**Table of band gap, formation energy and volume per atom for crystals that contain strontium**

For 8 crystals that contain strontium, the band gap, formation energy and volume per atom were calculated with LDA, using VASP 6.6.1, and are given in the following table. Mean atomic masses are included for reference. They are fixed by the formula and are not calculated quantities.

```
crystal             band gap (eV)  mean atomic mass (u)  formation energy (eV/atom)  volume per atom (Å³)
BaSrPt2As2 (P-6m2)           0.00                 127.5                       -1.01                  23.7
SrAg2Sn2 (I4/mmm)            0.00                 108.2                       -0.41                  24.0
Sr2CaTa3O9 (Cmmm)            0.00                  60.1                       -3.26                  12.6
BaSr2O3 (Cmcm)               2.63                  60.1                       -2.99                  17.1
BaSrZr2O6 (Fm-3m)            3.20                  50.3                       -3.67                  14.1
SrGaSO2 (P4/mmm)             0.00                  44.3                       -1.71                  14.6
SrCaZr2O6 (P4/mmm)           3.28                  40.6                       -3.58                  13.6
Sr2TiMnO6 (Fm-3m)            0.43                  37.4                       -3.15                  10.9
```

The formation energy and the band gap tend to move in opposite directions across the table. The tendency does not hold for BaSr2O3 and Sr2CaTa3O9. With a formation energy of -2.99 eV/atom, BaSr2O3 exceeds Sr2CaTa3O9 (-3.26 eV/atom), but the band gap of BaSr2O3, 2.63 eV, is larger than that of Sr2CaTa3O9, 0.00 eV.